# Point defects in crystals that contain silicon: gap between filled and empty levels and maximum atomic spin moment

The table lists the gap between filled and empty levels and maximum atomic spin moment of 11 point defects in crystals that contain silicon, calculated with PBE in GPAW 26.7.0. All structures used here had been relaxed beforehand with LDA.

```
crystal    crystal structure                                      defect  gap between filled and empty levels (eV)  max. spin moment of an atom (μB)
SnSiO4                  Cmmm                Si vacancy, cell of 23 atoms                                     0.000                             0.352
HfSi2N4                   Pm                                      25% Ga                                     0.000                             0.180
Si3N4                   P31c   N vacancy (site 4 of 4), cell of 27 atoms                                     0.000                             0.113
Si2GeN4                   Pm  Ge vacancy (site 2 of 2), cell of 27 atoms                                     0.000                             0.372
Si3Ge3N8                  Pm  Ge vacancy (site 1 of 3), cell of 27 atoms                                     0.000                             0.353
SiO2                P4_12_12                                     12.5% B                                     0.187                             0.142
SiGeO4                    Pc                   B-doped, cell of 24 atoms                                     0.197                             0.195
Si9Ge3N16                 P1  N vacancy (site 7 of 16), cell of 27 atoms                                     0.250                             0.162
Si3SnO8                 Cmmm                                     12.5% N                                     0.386                             0.268
In2Si2O7                C2/m                                     14.3% N                                     0.548                             0.261
SiGeN2O                   Cc            N interstitial, cell of 31 atoms                                     1.354                             0.326
```

The mean gap between filled and empty levels was 0.445 eV for the 6 crystals that contain oxygen, and 0.050 eV for the rest. In these results, gap between filled and empty levels and maximum atomic spin moment did not appear to be related in any clear way.